**Reading a table of minimum optical phonon frequency and estimated Vickers hardness for crystals that contain indium**

Here we look at 11 crystals that contain indium. For each one, the minimum optical phonon frequency and estimated Vickers hardness were computed with PET-OMat-S, using UPET, and the results are collected in the table.

```
crystal             min. optical phonon at Γ (cm⁻¹)  estimated Vickers hardness (GPa)
Al3In2P5 (R3m)                                43.04                              5.86
In3BP4 (P-43m)                                72.51                              5.96
GaIn2Sb2P (Imm2)                              42.40                              3.65
GaIn2As2N (Cm)                                60.19                              5.06
InB2Sb3 (Imm2)                                55.10                              5.72
Al2In4Sb3P3 (P3m1)                            27.32                              4.02
Al8GaInAs10 (Cm)                              47.23                              5.71
Ga2InSbAs2 (P3m1)                             39.56                              3.81
In6Sb3As2P (P3m1)                             22.93                              3.01
AlIn4P5 (R3m)                                 40.02                              5.05
In6Sb5P (Pmm2)                                27.35                              3.00
```

For estimated Vickers hardness, the table runs from 3.00 GPa for In6Sb5P up to 5.96 GPa for In3BP4. Sort the rows by estimated Vickers hardness and the minimum optical phonon frequency mostly climbs along with it, so a higher estimated Vickers hardness usually means a higher minimum optical phonon frequency. Al3In2P5 and GaIn2As2N run against this tendency. Al3In2P5 has the higher estimated Vickers hardness of the two (5.86 GPa and 5.06 GPa), while its minimum optical phonon frequency is lower (43.04 cm⁻¹ and 60.19 cm⁻¹). Even with nearly equal estimated Vickers hardness, at 5.86 GPa for Al3In2P5 and 5.96 GPa for In3BP4, the two crystals differ clearly in minimum optical phonon frequency, which is 43.04 cm⁻¹ and 72.51 cm⁻¹.